How crystals of space group P-6m2 compare in effective electron mass and Debye temperature

For 8 crystals of space group P-6m2, the effective electron mass and Debye temperature were calculated with r2SCAN in the unnamed plane-wave code, and the table gathers the results.

| crystal | electron mass (mₑ) | elastic Debye temperature (K) |
|---|---|---|
| Na6BiSb | 0.08 | 214 |
| K2ZnCdP2 | 0.11 | 302 |
| AlGaIn2S6 | 0.15 | 342 |
| RbPb2AsBr2 | 0.18 | 153 |
| LuGaIn2O6 | 0.24 | 406 |
| ScGaIn2O6 | 0.27 | 501 |
| ScAlIn2O6 | 0.30 | 540 |
| Sc5GaN6 | 0.56 | 607 |

Where the effective electron mass is larger, the Debye temperature is usually higher too. The rule does not hold for every pair. RbPb2AsBr2 has a larger effective electron mass than K2ZnCdP2 (0.18 mₑ against 0.11 mₑ), yet a lower Debye temperature (153 K against 302 K).